Let's start with the table. It holds the lattice parameter a, density and band gap of 6 crystals of space group P4_12_12, all computed with PBEsol in GPAW.

```
crystal,a (Å),density (g/cm³),band gap (eV)
HgP4,5.202,5.253,0.498
SnF2,5.050,4.950,3.079
CdP4,5.162,3.910,0.934
ZnP4,4.967,3.538,0.648
CO2,4.023,3.237,6.566
TiO2,5.904,1.822,3.307
```

As a rough pattern, crystals with a larger band gap tend to have a lower density, though not every pair follows it. Not every pair fits. For SnF2 the band gap is 3.079 eV and for ZnP4 it is 0.648 eV, so SnF2 is ahead there. Its density, however, is higher: 4.950 g/cm³ for SnF2, 3.538 g/cm³ for ZnP4. Of all the crystals here, CO2 has the largest band gap, at 6.566 eV, and HgP4 has the smallest, at 0.498 eV. In the series ZnP4 0.648 eV, CdP4 0.934 eV, HgP4 0.498 eV we swap one element for the next one down its group, and the band gap doesn't follow a steady rise or fall.